Calculated formation energy and net spin moment per atom of crystals of space group P4/mmm

Below are formation energy and net spin moment per atom for 10 crystals of space group P4/mmm. These are calculated values, obtained with PBEsol in VASP. Mean atomic mass comes from the chemical formula, not from the calculations.

\begin{tabular}{lrrr}
\hline
crystal & mean atomic mass (u) & formation energy (eV/atom) & net moment per atom (μB) \\
\hline
MnNi9Pt2 & 81.1 & -0.07 & 0.78 \\
HfCoPt6 & 176.0 & -0.56 & 0.00 \\
Ba2NbRuO6 & 56.5 & -2.54 & 0.10 \\
BaZrFe2O6 & 43.6 & -2.09 & 0.50 \\
MgMn3Cd2Te6 & 98.3 & -0.16 & 1.17 \\
Mn3NiAs & 59.7 & 0.78 & 2.14 \\
Sr2CoAg & 85.5 & 0.26 & 0.17 \\
La2CoGeO6 & 50.5 & -2.48 & 0.15 \\
MnAl5Co2Ni2 & 42.5 & -0.57 & 0.17 \\
Mn5Ni4Pt & 70.5 & -0.01 & 2.15 \\
\hline
\end{tabular}

Where the net spin moment per atom is larger, the formation energy is mostly higher too. Compare MgMn3Cd2Te6 with Sr2CoAg. The net spin moment per atom is 1.17 μB for MgMn3Cd2Te6 and 0.17 μB for Sr2CoAg. The formation energy is -0.16 eV/atom for MgMn3Cd2Te6 and 0.26 eV/atom for Sr2CoAg, so MgMn3Cd2Te6 has the lower formation energy despite its larger net spin moment per atom. Another case is BaZrFe2O6 compared with HfCoPt6. BaZrFe2O6 has the larger net spin moment per atom of the two, 0.50 μB, while HfCoPt6 has 0.00 μB. However, the formation energy of BaZrFe2O6 is -2.09 eV/atom, which is lower than the value for HfCoPt6, -0.56 eV/atom. The net spin moment per atom ranges from 0.00 μB for HfCoPt6 to 2.15 μB for Mn5Ni4Pt. These calculations do not tell us whether each crystal can be made. Some of them exist only on paper.